The table below lists the bulk modulus and estimated Vickers hardness of 8 crystals that contain silicon, all calculated with PET-OMat-S in UPET 0.3.1.

```
crystal            bulk modulus (GPa)  estimated Vickers hardness (GPa)
Si5Sn (P3m1)                    73.63                              7.16
Si3N4 (P6_3/m)                 231.15                             17.79
Si9GeSn2 (Cm)                   71.75                              6.99
Si7Sn (Pm)                      76.72                              7.56
Si5C (P3m1)                     98.88                              9.22
Si4C (C2/m)                    110.54                             10.92
Si5Ge3Sn3C5 (R3m)              102.12                              9.47
Si4SnC5 (R3m)                  179.42                             23.17
```

On the whole, the bulk modulus is higher where the estimated Vickers hardness is higher. This is a tendency, not a strict law. The tendency does not hold for Si4SnC5 and Si3N4. Here the crystal with the higher estimated Vickers hardness, Si4SnC5 (23.17 GPa against 17.79 GPa), has the lower bulk modulus: 179.42 GPa against 231.15 GPa.